None of the values below were measured. The minimum direct gaps of these 10 crystals that contain hafnium were calculated with r2SCAN in GPAW. Before these calculations, the crystal structures had been relaxed with PBE. Of all the numbers in the table, only the mean atomic mass is fixed by the formula instead of calculated.

```json
[
  {"crystal": "HfTiS4 (Pc)", "mean atomic mass (u)": 59, "minimum direct gap (eV)": 0.821},
  {"crystal": "HfTiSi2O8 (I-4m2)", "mean atomic mass (u)": 34, "minimum direct gap (eV)": 2.975},
  {"crystal": "BaSrZrHfO6 (F-43m)", "mean atomic mass (u)": 59, "minimum direct gap (eV)": 3.944},
  {"crystal": "HfPbO3 (cubic perovskite)", "mean atomic mass (u)": 87, "minimum direct gap (eV)": 2.888},
  {"crystal": "HfO2 (P2_1/c)", "mean atomic mass (u)": 70, "minimum direct gap (eV)": 4.625},
  {"crystal": "ZrHfO4 (P-4m2)", "mean atomic mass (u)": 56, "minimum direct gap (eV)": 4.887},
  {"crystal": "HfMoPbO6 (F-43m)", "mean atomic mass (u)": 64, "minimum direct gap (eV)": 1.627},
  {"crystal": "BaHfMoO6 (F-43m)", "mean atomic mass (u)": 56, "minimum direct gap (eV)": 1.675},
  {"crystal": "HfSe2 (I-42d)", "mean atomic mass (u)": 112, "minimum direct gap (eV)": 2.529},
  {"crystal": "HfSnO4 (P2_1/m)", "mean atomic mass (u)": 60, "minimum direct gap (eV)": 3.297}
]
```

ZrHfO4 tops the list for minimum direct gap with 4.887 eV, while HfTiS4 comes last with 0.821 eV. Knowing the minimum direct gap of a crystal here says little about its mean atomic mass. Not every crystal listed here is guaranteed to be makeable. Calculations of this kind cannot settle that, and some exist only on paper.